**Change in volume per atom and distance to the site's neighbours for a set of point defects in crystals that contain silicon**

Listed below are the change in volume per atom and distance to the site's neighbours of 20 point defects in crystals that contain silicon. None of the values is taken from experiment: each was calculated with r2SCAN, with the unnamed code used for the runs.

```
crystal     crystal structure                      defect  change in volume (%)  mean distance to neighbours (Å)
Mg2SiO4                 P-3m1  Ga-doped, cell of 42 atoms                 1.158                            1.848
Si6GeC5                    Cm                    16.7% Ga                 1.347                            1.979
SiC                      C2/m  Ga-doped, cell of 72 atoms                 0.245                            2.042
Zn2SiSnO6                  R3  In-doped, cell of 40 atoms                 2.982                            2.102
MoSiC2                   P3m1                    5.56% Nb                 0.299                            2.102
Si9Sn5                    R3m   B-doped, cell of 42 atoms                −2.036                            2.228
Si2Ge3SnN8                 Pm   S-doped, cell of 28 atoms                 4.478                            2.287
CdSiP2                  I-42d  Pd-doped, cell of 40 atoms                −1.463                            2.386
Si11Pb                   P3m1  As-doped, cell of 48 atoms                 0.173                            2.456
Si2Ge3Sn                 P3m1  Mg-doped, cell of 48 atoms                −0.745                            2.538
ZnCdSi2As4                I-4  Ag-doped, cell of 40 atoms                −0.481                            2.541
Ni3PdSi4                   Pm                    8.33% Zn                 1.632                            2.595
Co3IrSi4                   R3                    12.5% Ge                 1.436                            2.621
Si2GeSn                 P-6m2  Sb-doped, cell of 32 atoms                 0.079                            2.621
NiRuSi2                  P2_1                      25% Ir                 0.325                            2.648
Pt2Si3               P6_3/mmc  Ga-doped, cell of 40 atoms                 0.297                            2.680
Si9Ge5                    R3m  Bi-doped, cell of 42 atoms                 1.646                            2.691
W3MoSi4Ge4               I4mm                       5% In                 1.052                            2.749
TiSi                     Cmmm  Sc-doped, cell of 32 atoms                 1.147                            2.809
Y5Si3                P6_3/mcm  Al-doped, cell of 32 atoms                 0.953                            3.234
```

When the distance to the site's neighbours is compared with the change in volume per atom, no consistent pattern is found for these crystals. The change in volume per atom ranges from −2.036 % for B-doped Si9Sn5 to 4.478 % for S-doped Si2Ge3SnN8.